Maximum zone-centre phonon frequency without LO shift, mean nearest-neighbour distance, band gap and density calculated for crystals that contain potassium

For 7 crystals that contain potassium, the maximum zone-centre phonon frequency without LO shift, mean nearest-neighbour distance, band gap and density are given in the following table. The values were obtained from calculations with PBE+D4 in CP2K 2026.2. The band gaps obtained here with PBE+D4 are expected to be smaller than measured ones, as is usually the case.

\begin{tabular}{lrrrrr}
\hline
crystal & structure & max. phonon at Γ, no LO shift (cm⁻¹) & mean nearest-neighbour distance (Å) & band gap (eV) & density (g/cm³) \\
\hline
CsK3 & Fm-3m & 65.2 & 4.77 & 0.0 & 1.2 \\
KBiO2 & R-3m & 394.8 & 2.54 & 0.9 & 6.6 \\
KBiS2 & R-3m & 253.0 & 2.93 & 1.5 & 4.8 \\
K2BrCl & P4/mmm & 142.2 & 3.24 & 4.7 & 2.4 \\
K3Sb & Fm-3m & 114.2 & 3.68 & 0.7 & 2.6 \\
K3Ba & Fm-3m & 82.3 & 4.51 & 0.0 & 1.5 \\
KZnP & P6\_3/mmc & 341.6 & 2.72 & 0.9 & 3.1 \\
\hline
\end{tabular}

When the table is sorted by mean nearest-neighbour distance, the crystals stand in exactly the opposite order to the one found when it is sorted by maximum zone-centre phonon frequency without LO shift.